This table holds calculated values for 13 crystals of space group P3m1. It gives their transverse speed of sound, elastic constant C44 and Young's modulus. MACE-MPA-0 in MACE 0.3.16 was used.

| crystal | transverse speed of sound (km/s) | C44 (GPa) | Young's modulus (GPa) |
|---|---|---|---|
| HfTaNbC3 | 4.24 | 229.05 | 517 |
| NbMo3C2N2 | 4.20 | 126.71 | 400 |
| Ti3Al2Mo3C4 | 4.48 | 124.86 | 301 |
| NbCrMo | 2.66 | 110.96 | 172 |
| CoNiPt | 2.73 | 87.90 | 258 |
| NdYO3 | 2.21 | 69.62 | 86 |
| Al3PN2 | 4.78 | 62.38 | 170 |
| Mg4SiSn3N8 | 3.56 | 59.08 | 151 |
| Ni6Ru2Si3Ge | 1.87 | 38.69 | 84 |
| InNiAuSn | 1.74 | 37.34 | 81 |
| Zn6TeS5 | 2.45 | 21.82 | 68 |
| Al2In2Sb2PN | 2.13 | 19.23 | 57 |
| Ge2Sn2Pb3C3 | 1.31 | 5.78 | 37 |

The elastic constant C44 and the Young's modulus tend to rise together. A higher elastic constant C44 mostly goes with a higher Young's modulus. NbCrMo is an exception. Its elastic constant C44 is higher than that of CoNiPt (110.96 GPa against 87.90 GPa). But its Young's modulus is lower: 172 GPa against 258 GPa.